Substitution energy, change in volume per atom, distance to the site's neighbours and density of states near the Fermi level of point defects in crystals that contain aluminium

Each row of the table is one of 8 point defects in crystals that contain aluminium, and the columns give the substitution energy, change in volume per atom, distance to the site's neighbours and density of states near the Fermi level. All values come from calculations with PBEsol, run in GPAW.

| crystal | crystal structure | defect | substitution energy (eV) | change in volume (%) | mean distance to neighbours (Å) | DOS within 0.4 eV of the Fermi level (states/eV per atom) |
|---|---|---|---|---|---|---|
| Li8AlGa3Rh4 | P-43m | Cd-doped, cell of 32 atoms | 1.01 | 1.805 | 2.677 | 0.3 |
| Li2AlGa2Ge | Cm | Cd-doped, cell of 24 atoms | 0.48 | 1.545 | 2.748 | 0.3 |
| AlRu | CsCl type | In-doped, cell of 32 atoms | 1.82 | 1.485 | 2.643 | 0.7 |
| TiAlCu2 | Heusler | Hf-doped, cell of 32 atoms | -0.02 | 1.233 | 2.653 | 0.4 |
| Ti2NbAl3 | P-3m1 | Sn-doped, cell of 36 atoms | 0.18 | 0.984 | 2.894 | 0.7 |
| Al2Cu | P-3m1 | Ag-doped, +2% biaxial strain in the (0001) plane, cell of 27 atoms | 0.18 | 0.781 | 2.771 | 0.3 |
| AlB2 | P6/mmm | Zn-doped, cell of 24 atoms | 0.79 | 0.369 | 2.398 | 0.1 |
| BaAl4 | I4/mmm | Rb-doped, cell of 25 atoms | 1.76 | 0.173 | 3.543 | 0.3 |

In this table, the distance to the site's neighbours and the substitution energy show no clear relation to each other. With a distance to the site's neighbours of 2.677 Å for Cd-doped Li8AlGa3Rh4 and 2.653 Å for Hf-doped TiAlCu2, the two are close in this respect. Their substitution energy, however, differs clearly, at 1.01 eV against -0.02 eV. The highest substitution energy in the table belongs to In-doped AlRu, at 1.82 eV. The lowest belongs to Hf-doped TiAlCu2, at -0.02 eV.

The energies listed are for neutral defects. Atoms added or removed are exchanged with the pure elements.